# Change in volume per atom and distance to the site's neighbours of point defects in crystals that contain carbon

For 10 point defects in crystals that contain carbon, the table gives the change in volume per atom and distance to the site's neighbours. These values come from calculations with PET-MAD-S 1.6, carried out in UPET.

```
crystal   crystal structure                     defect  change in volume (%)  mean distance to neighbours (Å)
Ta2W3CN4              P-6m2                      25% O                18.874                           2.4175
HfTaNbC3               I4mm                    16.7% B                 1.431                           2.2724
Ti6CN5                 C2/m  B-doped, cell of 24 atoms                 1.322                           2.1383
Ti2CN              I4_1/amd                      25% B                 1.159                           2.1695
ScTaC2                 Pmmn                    6.25% B                 0.659                           2.3141
TiNb2CN2               Imm2                     10% Hf                 0.578                           2.2303
Si2GeC                P-4m2                   12.5% Ga                 0.402                           2.0618
ZrNb2C3               P-3m1                    8.33% O                 0.114                           2.3666
HfTaC2               P4/mmm                    12.5% N                −0.205                           2.3109
Ta2Mo3C5              P-6m2                    6.67% O                −0.410                           2.2317
```

If we set the change in volume per atom against the distance to the site's neighbours, no clear pattern emerges for these crystals. The largest change in volume per atom in the table belongs to Ta2W3CN4 with 25% O, at 18.874 %, and the smallest to Ta2Mo3C5 with 6.67% O, at −0.410 %. Averaged over the 4 crystals that contain nitrogen, the change in volume per atom comes to 5.483 %. For the remaining crystals the mean is 0.332 %.